**Lattice parameter a, formation energy and minimum optical phonon frequency for crystals of space group F-43m**

Below you will find 14 crystals of space group F-43m. Their lattice parameter a, formation energy and minimum optical phonon frequency were computed with r2SCAN in GPAW.

```
crystal   a (Å)  formation energy (eV/atom)  min. optical phonon at Γ (cm⁻¹)
Li2InCd    6.71                       -0.35                            121.2
Li2InNi    6.16                       -0.20                            154.1
NaLiSiH6   6.99                       -0.13                             44.7
Li2AuSn    6.49                       -0.55                            111.9
Li2InPd    6.37                       -0.52                            135.7
Fe2CoPb    6.11                        0.36                            155.3
AlCuAgPd   6.13                       -0.32                            133.4
Li2AlPd    6.08                       -0.51                            198.7
LiMgPtSn   6.45                       -0.70                            116.0
LiMgPdSn   6.47                       -0.59                            125.7
Cu2AgSb    6.44                        0.27                             28.3
CuAgPdBi   6.61                        0.08                             82.1
Fe2CoGe    5.71                       -0.10                            218.2
LiCdPtSn   6.55                       -0.49                            106.8
```

- Among these crystals, Fe2CoGe has the highest minimum optical phonon frequency (218.2 cm⁻¹) and Cu2AgSb the lowest (28.3 cm⁻¹).
- On the whole, a larger lattice parameter a goes with a lower minimum optical phonon frequency in this table. Expect some exceptions.
- An example that breaks the pattern: Li2InCd (lattice parameter a 6.71 Å, minimum optical phonon frequency 121.2 cm⁻¹) and Cu2AgSb (lattice parameter a 6.44 Å, minimum optical phonon frequency 28.3 cm⁻¹). Although the lattice parameter a of Li2InCd is larger, its minimum optical phonon frequency is higher.